# Calculated electron affinity, ionisation energy and band gap of films that contain arsenic

This table summarizes calculated values of electron affinity, ionisation energy and band gap for 15 films that contain arsenic. Each value comes from PBEsol+D3(BJ), as implemented in GPAW. Before these calculations, the crystal structures had been relaxed with r2SCAN.

<table>
<tr><th>crystal</th><th>crystal structure</th><th>film</th><th>electron affinity (eV)</th><th>ionisation energy (eV)</th><th>band gap (eV)</th></tr>
<tr><td>Ga3Sb2As(100)</td><td>I-4m2</td><td>8.5 Å</td><td>3.99</td><td>4.5</td><td>0.512</td></tr>
<tr><td>In2SbAs(11-20)</td><td>R3m</td><td>8.9 Å</td><td>4.05</td><td>4.8</td><td>0.713</td></tr>
<tr><td>GaAs(110)</td><td>zinc blende</td><td>8.0 Å</td><td>3.90</td><td>4.9</td><td>1.032</td></tr>
<tr><td>Ga6As5P(010)</td><td>Cm</td><td>17.9 Å</td><td>4.12</td><td>5.0</td><td>0.842</td></tr>
<tr><td>Ga5As4P(100)</td><td>Imm2</td><td>7.9 Å</td><td>3.92</td><td>5.0</td><td>1.088</td></tr>
<tr><td>Al2SbAs(11-20)</td><td>R3m</td><td>10.5 Å</td><td>4.49</td><td>5.0</td><td>0.533</td></tr>
<tr><td>Ga2AsP(11-20)</td><td>R3m</td><td>9.8 Å</td><td>4.23</td><td>5.1</td><td>0.868</td></tr>
<tr><td>CdGeAs2(110)</td><td>I-42d</td><td>4.2 Å</td><td>4.32</td><td>5.2</td><td>0.928</td></tr>
<tr><td>InAs(11-20)</td><td>wurtzite</td><td>6.4 Å</td><td>4.22</td><td>5.3</td><td>1.044</td></tr>
<tr><td>Ga2AsN(100)</td><td>Pmn2_1</td><td>7.1 Å</td><td>4.01</td><td>5.3</td><td>1.274</td></tr>
<tr><td>Al3GaIn2As3P3(010)</td><td>Cm</td><td>6.1 Å</td><td>4.75</td><td>5.3</td><td>0.533</td></tr>
<tr><td>AlGa2As2P(010)</td><td>Cm</td><td>5.9 Å</td><td>4.97</td><td>5.3</td><td>0.347</td></tr>
<tr><td>Ga5As3P2(100)</td><td>Imm2</td><td>3.9 Å</td><td>3.69</td><td>5.4</td><td>1.726</td></tr>
<tr><td>Al2GaAs2P(11-20)</td><td>P3m1</td><td>5.9 Å</td><td>5.01</td><td>5.4</td><td>0.408</td></tr>
<tr><td>Al3As2P(100)</td><td>I-4m2</td><td>4.0 Å</td><td>3.58</td><td>5.6</td><td>2.050</td></tr>
</table>

On the whole, the band gap is smaller where the electron affinity is larger, although the trend is not strict. An example of an exception is provided by CdGeAs2(110) and Ga3Sb2As(100). The electron affinity is larger for CdGeAs2(110) (4.32 eV) than for Ga3Sb2As(100) (3.99 eV), but the band gap is larger for CdGeAs2(110), at 0.928 eV against 0.512 eV. The comparison of Ga2AsN(100) with GaAs(110) gives a further case of this kind. With an electron affinity of 4.01 eV, Ga2AsN(100) lies above GaAs(110) at 3.90 eV, and still its band gap (1.274 eV) is larger than that of GaAs(110) (1.032 eV). Among these crystals, Al3As2P(100) has the largest band gap, at 2.050 eV, while AlGa2As2P(010) has the smallest, at 0.347 eV.